For 10 crystals of two elements, the Fermi velocity and density of states near the Fermi level were calculated with LDA using Elk 10.4.9. The results are collected in the following table. The crystal structures were relaxed beforehand with PBE. The column for mean atomic mass requires no calculation of the kind described above. It is determined by the formula.

\begin{tabular}{lrrr}
\hline
crystal & mean atomic mass (u) & mean Fermi velocity (×10⁵ m/s) & DOS within 0.2 eV of the Fermi level (states/eV per atom) \\
\hline
Al2Pd (antifluorite) & 53.5 & 10.48 & 0.39 \\
Al2Sn (Immm) & 57.6 & 13.76 & 0.45 \\
Pt3Pb (Cu3Au type) & 198.1 & 2.92 & 0.29 \\
MgZn (WC type) & 44.8 & 11.15 & 0.33 \\
Mn3Al (Fm-3m) & 47.9 & 1.73 & 1.56 \\
TaP (WC type) & 106.0 & 4.04 & 0.16 \\
ZrAl2 (P6/mmm) & 48.4 & 6.12 & 0.41 \\
VB2 (P6/mmm) & 24.2 & 4.84 & 0.42 \\
ZnTe (rock salt) & 96.5 & 6.36 & 0.53 \\
Ga2Pt (antifluorite) & 111.5 & 9.29 & 0.44 \\
\hline
\end{tabular}

The highest density of states near the Fermi level in the table belongs to Mn3Al, at 1.56 states/eV per atom. The lowest belongs to TaP, at 0.16 states/eV per atom. The density of states near the Fermi level and the mean atomic mass do not appear to be related in any clear way here. Averaged over the 4 crystals that contain aluminium, the density of states near the Fermi level is 0.70 states/eV per atom. For the others the average is 0.36 states/eV per atom.